We calculated the band gap and electron affinity of 8 films with (100) faces with HSE03, using VASP 6.6.1, and collect the results in the table below. The geometries underlying these results were relaxed with PBE in a preceding step.

| crystal | crystal structure | film | band gap (eV) | electron affinity (eV) |
|---|---|---|---|---|
| In3Sb2As(100) | I-4m2 | 6.9 Å | 0.7 | 4.2 |
| Pb3TeSe2(100) | Immm | 9.6 Å | 1.1 | 3.7 |
| HfTiO4(100) | I-4m2 | 5.9 Å | 3.8 | 3.8 |
| TiO2(100) | Pbcn | 6.9 Å | 3.7 | 5.0 |
| SrSnN2(100) | P4/nmm | 8.0 Å | 0.9 | 3.3 |
| Li3AgBrCl3(100) | I4mm | 5.2 Å | 4.5 | 2.7 |
| Sc2GeTe2Se2(100) | Imm2 | 5.7 Å | 1.1 | 3.8 |
| Sc2GeTe4(100) | I-4m2 | 5.9 Å | 1.3 | 3.9 |

Values of the electron affinity span the interval between 2.7 eV, found for Li3AgBrCl3(100), and 5.0 eV, found for TiO2(100). No systematic correlation between the electron affinity and the band gap is apparent in these data.